Computed formation energy and mean nearest-neighbour distance for a set of crystals that contain zinc

Listed below are 13 crystals that contain zinc together with their formation energy and mean nearest-neighbour distance, as calculated with SevenNet-l3i5 in SevenNet 0.13.0.

| crystal | structure | formation energy (eV/atom) | mean nearest-neighbour distance (Å) |
|---|---|---|---|
| Mg3Zn2O5 | C2/m | -2.1458 | 2.133 |
| ZnSiO3 | R32 | -2.0088 | 1.859 |
| MgZn3O4 | Amm2 | -1.7311 | 1.996 |
| Zn2GaInO5 | P6_3/mmc | -1.6008 | 2.002 |
| CaZn4CdO6 | Cm | -1.5589 | 2.030 |
| ZnSO4 | I-4 | -1.4299 | 1.569 |
| Rb2ZnCoCl6 | P-3m1 | -1.3529 | 2.678 |
| ZnCd3O4 | Pmm2 | -1.0630 | 2.150 |
| Zn4TeSe2S | I-42m | -0.6627 | 2.441 |
| LaZn2 | Imma | -0.3769 | 2.842 |
| MgZnSi2P4 | P2_1 | -0.3763 | 2.307 |
| ZnTe | rock salt | -0.1847 | 2.886 |
| LiZn13 | Fm-3c | -0.0343 | 2.620 |

The formation energy is highest for LiZn13 (-0.0343 eV/atom) and lowest for Mg3Zn2O5 (-2.1458 eV/atom). Crystals with a larger mean nearest-neighbour distance mostly show a higher formation energy too, even if a few do not follow this pattern.

The tendency breaks down for Mg3Zn2O5 and ZnSO4: Mg3Zn2O5 has the larger mean nearest-neighbour distance of the two (2.133 Å against 1.569 Å), yet its formation energy (-2.1458 eV/atom) is lower than that of ZnSO4 (-1.4299 eV/atom). Another case is Rb2ZnCoCl6 compared with MgZnSi2P4. Although Rb2ZnCoCl6 has a larger mean nearest-neighbour distance (2.678 Å versus 2.307 Å), its formation energy (-1.3529 eV/atom) is lower than that of MgZnSi2P4 (-0.3763 eV/atom). With a mean nearest-neighbour distance of 2.133 Å for Mg3Zn2O5 and 2.150 Å for ZnCd3O4, the two crystals are close in this respect, but their formation energy values of -2.1458 eV/atom and -1.0630 eV/atom are clearly apart. Averaged over the 7 crystals that contain oxygen, the formation energy is -1.6483 eV/atom, compared with -0.4980 eV/atom for the remaining ones.